Summary of computed Poisson's ratio and maximum zone-centre phonon frequency without LO shift for crystals of space group Pmm2

Calculations with PBEsol, carried out in GPAW, gave the Poisson's ratio and maximum zone-centre phonon frequency without LO shift of 15 crystals of space group Pmm2 shown in the table.

| crystal | Poisson's ratio | max. phonon at Γ, no LO shift (cm⁻¹) |
|---|---|---|
| GeSnTeSe | 0.2718 | 158.09 |
| Zn3CdTe3Se | 0.3079 | 203.04 |
| ScZrTaV | 0.3492 | 262.37 |
| InCuSeS | 0.3466 | 282.39 |
| MgZnTeSe | 0.3363 | 284.46 |
| TiTaGe2 | 0.3125 | 320.43 |
| AlInSbAs | 0.2859 | 323.12 |
| Al8BiAs7 | 0.2709 | 376.37 |
| Al2In2Sb3P | 0.2856 | 385.81 |
| Al4SbAsP2 | 0.2740 | 400.25 |
| Al4As3P | 0.2717 | 413.48 |
| TiNbN2 | 0.2420 | 583.43 |
| ZrHfTeO3 | 0.2104 | 614.44 |
| BaHf2PbO6 | 0.2783 | 741.99 |
| Si3PbC4 | 0.2008 | 836.84 |

The Poisson's ratio was highest for ScZrTaV (0.3492) and lowest for Si3PbC4 (0.2008). The Poisson's ratio tended to be lower where the maximum zone-centre phonon frequency without LO shift was higher, with some exceptions.

The trend was broken by TiTaGe2 and GeSnTeSe: although the maximum zone-centre phonon frequency without LO shift was higher for TiTaGe2 (320.43 cm⁻¹) than for GeSnTeSe (158.09 cm⁻¹), the Poisson's ratio of TiTaGe2 was higher, at 0.3125 against 0.2718. Another exception concerned BaHf2PbO6 and Al8BiAs7. The maximum zone-centre phonon frequency without LO shift of BaHf2PbO6, 741.99 cm⁻¹, was higher than the 376.37 cm⁻¹ of Al8BiAs7, whereas its Poisson's ratio, 0.2783, was higher than the 0.2709 found for Al8BiAs7. For the 4 crystals that contain selenium, the Poisson's ratio averaged 0.3156. The other crystals averaged 0.2710.

These calculations did not establish whether every crystal listed can be synthesised. Some are known only as hypothetical structures.